# Table of volume per atom, formation energy and band gap for crystals of space group P3m1

The volume per atom, formation energy and band gap in the following table are calculated values. They were obtained with RPBE+D3 in GPAW 26.7.0 for 6 crystals of space group P3m1.

```
crystal	volume per atom (Å³)	formation energy (eV/atom)	band gap (eV)
SiSnC2	13.31	0.41	1.656
SnPbP2	31.91	0.03	0.663
SiPbP2	26.57	0.02	0.353
GePbP2	28.19	0.07	0.256
GaInSb2	32.60	-0.14	0.000
Al2PN	15.15	-0.65	0.000
```

In most cases, the crystals whose formation energy is higher are also those whose band gap is larger. One exception is GePbP2, whose formation energy of 0.07 eV/atom is higher than the 0.03 eV/atom of SnPbP2, whilst its band gap, 0.256 eV, is smaller than 0.663 eV. Of all crystals in the table, SiSnC2 has the highest formation energy (0.41 eV/atom), and Al2PN has the lowest formation energy (-0.65 eV/atom).